Crystals that contain selenium: longitudinal speed of sound, maximum zone-centre phonon frequency without LO shift and shear modulus

The table lists the longitudinal speed of sound, maximum zone-centre phonon frequency without LO shift and shear modulus of 20 crystals that contain selenium, calculated with MACE-MPA-0 in MACE 0.3.16.

| crystal | longitudinal speed of sound (km/s) | max. phonon at Γ, no LO shift (cm⁻¹) | shear modulus (GPa) |
|---|---|---|---|
| Si3Se2O4 (C2) | 5.915 | 1067 | 30 |
| MgZn4SeS4 (R3m) | 5.135 | 360 | 27 |
| ZrPbSeO2 (P4/mmm) | 4.842 | 359 | 45 |
| Mg4TeSe3 (P-43m) | 4.544 | 279 | 17 |
| FeMo4Se8 (F-43m) | 4.525 | 312 | 39 |
| Mg2Zn2CdSe5 (Imm2) | 4.110 | 300 | 19 |
| Be2Cd4Se3S3 (P3m1) | 4.096 | 546 | 17 |
| CuSeCN (R3m) | 4.080 | 2205 | 10 |
| In3AgSe2N2 (P-4m2) | 4.076 | 469 | 22 |
| LaScB2Se6 (R-3) | 4.046 | 628 | 16 |
| MgZn3Te2Se2 (Pm) | 3.873 | 272 | 20 |
| Zn2CdTe2Se (Cm) | 3.569 | 191 | 18 |
| Bi4TeSeO4 (Cmmm) | 3.566 | 455 | 24 |
| Cd3TeSeS (P3m1) | 3.344 | 243 | 14 |
| CdSnPb2Se4 (R3m) | 3.123 | 165 | 17 |
| Pb6Te2Se3S (P3m1) | 3.008 | 212 | 21 |
| ZrSnSe4 (Imma) | 2.932 | 193 | 14 |
| Cd3Hg2Te3Se2 (R3m) | 2.919 | 173 | 13 |
| Hg4Te2SeS (P3m1) | 2.770 | 219 | 14 |
| Ge3Sn2Te4Se (R3m) | 2.744 | 172 | 13 |

As a tendency, the longitudinal speed of sound was higher for crystals with a higher maximum zone-centre phonon frequency without LO shift. Against this tendency, the longitudinal speed of sound of CuSeCN (4.080 km/s) was lower than that of MgZn4SeS4 (5.135 km/s), even though its maximum zone-centre phonon frequency without LO shift was higher (2205 cm⁻¹ against 360 cm⁻¹). The highest maximum zone-centre phonon frequency without LO shift was found for CuSeCN, at 2205 cm⁻¹. The lowest maximum zone-centre phonon frequency without LO shift belonged to CdSnPb2Se4, at 165 cm⁻¹.